# The maximum zone-centre phonon frequency without LO shift, minimum optical phonon frequency and volume per atom of crystals that contain aluminium

The table below lists the maximum zone-centre phonon frequency without LO shift, minimum optical phonon frequency and volume per atom of 9 crystals that contain aluminium. All values were calculated with PBEsol in GPAW.

```
crystal     structure  max. phonon at Γ, no LO shift (cm⁻¹)  min. optical phonon at Γ (cm⁻¹)  volume per atom (Å³)
Al2Ga          I4/mmm                                   277                             88.2                  16.6
ZrAlCuAg         P4mm                                   289                            128.7                  16.2
AlInSbAs         P3m1                                   295                             35.9                  28.5
LiAlCd2Te4      I-42m                                   319                             40.6                  31.7
Ti2AlIr        P4/mmm                                   324                            130.8                  15.2
NbAlFe2       Heusler                                   347                            234.6                  12.6
AlSbAsP          P3m1                                   474                             35.8                  26.7
AlFe3C          Pm-3m                                   711                            170.2                  10.4
Mn3AlC          Pm-3m                                   763                            208.2                  10.7
```

The volume per atom is largest for LiAlCd2Te4 (31.7 Å³). It is smallest for AlFe3C (10.4 Å³). The minimum optical phonon frequency and the volume per atom broadly run in opposite directions. LiAlCd2Te4 and AlSbAsP form an exception. The minimum optical phonon frequency of LiAlCd2Te4 (40.6 cm⁻¹) is higher than that of AlSbAsP (35.8 cm⁻¹). Even so, the volume per atom of LiAlCd2Te4 (31.7 Å³) is larger than that of AlSbAsP (26.7 Å³).